The values in the table are computed ones: the band gaps of 8 crystals with the spinel structure that contain oxygen, from r2SCAN runs in the unnamed code. We did not relax the structures with the same method. They had been relaxed with PBEsol before these calculations. The mean atomic mass in the table is not a result of the calculations but follows directly from the formula.

| crystal | band gap (eV) | mean atomic mass (u) |
|---|---|---|
| In2CdO4 | 1.58 | 58.01 |
| ZnIn2O4 | 1.92 | 51.29 |
| In2CuO4 | 0.00 | 51.03 |
| MgIn2O4 | 2.59 | 45.42 |
| CdNi2O4 | 0.00 | 41.97 |
| Cr2CdO4 | 2.04 | 40.06 |
| ZnNi2O4 | 0.00 | 35.25 |
| MnCr2O4 | 1.83 | 31.85 |

In this table the mean atomic mass and the band gap show no clear relation to each other. With nearly equal mean atomic mass (51.29 u and 51.03 u), ZnIn2O4 and In2CuO4 still end up with quite different values of the band gap, 1.92 eV and 0.00 eV.